**Calculated surface energy and mean nearest-neighbour distance of films with (100) faces**

Using UPET 0.3.1 with PET-OMAD-S, I calculated the surface energy and mean nearest-neighbour distance of 9 films with (100) faces, and these are the values.

| crystal | crystal structure | film | surface energy (J/m²) | mean nearest-neighbour distance (Å) |
|---|---|---|---|---|
| Na3Sn(100) | I4/mmm | 4.8 Å | 0.271 | 3.1721 |
| SnBi(100) | I-4m2 | 18.6 Å | 0.301 | 3.0750 |
| Ti2W3(100) | C2/m | 19.3 Å | 3.319 | 2.6442 |
| In3SbAs2(100) | Imm2 | 4.5 Å | 0.419 | 2.6362 |
| LaSi2(100) | I4_1/amd | 4.3 Å | 0.878 | 2.5482 |
| BaZrS3(100) | Pnma | 7.1 Å | 0.526 | 2.5476 |
| Sc3In2N5(100) | C2/m | 9.2 Å | 2.476 | 2.1546 |
| Zr3Ta2C5(100) | R-3m | 5.6 Å | 4.236 | 2.0770 |
| Ti3MoSi2C6(100) | C2 | 14.5 Å | 1.742 | 1.9137 |

Of all entries, Zr3Ta2C5(100) shows the highest surface energy, at 4.236 J/m², while the lowest surface energy belongs to Na3Sn(100), at 0.271 J/m². As a tendency, the crystals whose surface energy is higher have a smaller mean nearest-neighbour distance. This does not hold for Ti2W3(100) and BaZrS3(100). With 3.319 J/m² against 0.526 J/m², Ti2W3(100) has the higher surface energy, yet its mean nearest-neighbour distance is larger: 2.6442 Å against 2.5476 Å.